Results for crystals that contain silicon: density, volume per atom and formation energy

For 13 crystals that contain silicon I calculated the density, volume per atom and formation energy with rSCAN, using VASP. The results are in the table.

```
crystal	density (g/cm³)	volume per atom (Å³)	formation energy (eV/atom)
SrAl2Si2 (P-3m1)	2.916	22.5	-0.366
ZrTi2VSi8 (Pmm2)	4.417	14.5	-0.494
InSi (wurtzite)	4.424	26.8	0.459
Mg2SiGeO6 (C2/m)	4.748	8.6	-2.570
SiGe2Sn (P-4m2)	4.875	24.9	0.076
Ti2SiGe (Cmmm)	5.360	15.2	-0.507
ZrTi2TaSi8 (Pmm2)	5.484	15.0	-0.500
SiSn2Pb (R3m)	5.949	33.0	0.224
SiSb2 (Pa-3)	5.999	25.1	0.281
MoSi2 (P6_222)	6.311	13.3	-0.431
HfSiC2 (R3m)	7.335	13.1	-0.164
Ru4Si3C (R3)	8.270	12.6	-0.205
Ti4PdPt3Si3Sn (R3m)	8.589	17.5	-0.903
```

Ti4PdPt3Si3Sn had the highest density in the table (8.589 g/cm³), and SrAl2Si2 had the lowest density (2.916 g/cm³). Plotting the volume per atom against the density for these crystals gave no clear pattern. I computed density as the mean atomic mass in u over the volume per atom in Å³, times 1.6605 to convert to g/cm³.